# Crystals that contain strontium: band gap, volume per atom and formation energy

We calculate the band gap, volume per atom and formation energy of 13 crystals that contain strontium with r2SCAN, running VASP 6.6.1, and collect the results in this table.

```
crystal          structure  band gap (eV)  volume per atom (Å³)  formation energy (eV/atom)
Sr4MgCdSi4O14          P-4           4.52                 14.37                      -3.116
SrTiGa2O6              R32           2.20                 11.03                      -2.462
SrZrAl2O6           P4/mmm           2.12                 10.01                      -3.285
SrCaPt2O6            P-6m2           1.91                 13.69                      -1.580
Sr4P2O              I4/mmm           1.55                 26.48                      -1.783
Sr3P4                 Fdd2           1.10                 26.13                      -1.140
BaSrPb2O6             Pmma           0.48                 15.40                      -1.944
SrGe2            CdI2 type           0.00                 25.36                      -0.574
NaSrIn2            Heusler           0.00                 29.76                      -0.334
SrCaSi4               P2/c           0.00                 21.72                      -0.397
SrPd2          cubic Laves           0.00                 20.30                      -0.666
Sr3Ta2NbO9           P-3m1           0.00                 13.19                      -3.158
NaSrInHg            P4/mmm           0.00                 29.07                      -0.370
```

- The volume per atom ranges from 10.01 Å³ for SrZrAl2O6 to 29.76 Å³ for NaSrIn2.
- The data show a tendency for the volume per atom to follow the formation energy, so crystals with a higher formation energy mostly show a larger volume per atom.
- SrCaSi4 and Sr4P2O run against this tendency: SrCaSi4 has the higher formation energy (-0.397 eV/atom against -1.783 eV/atom), yet its volume per atom is smaller (21.72 Å³ against 26.48 Å³).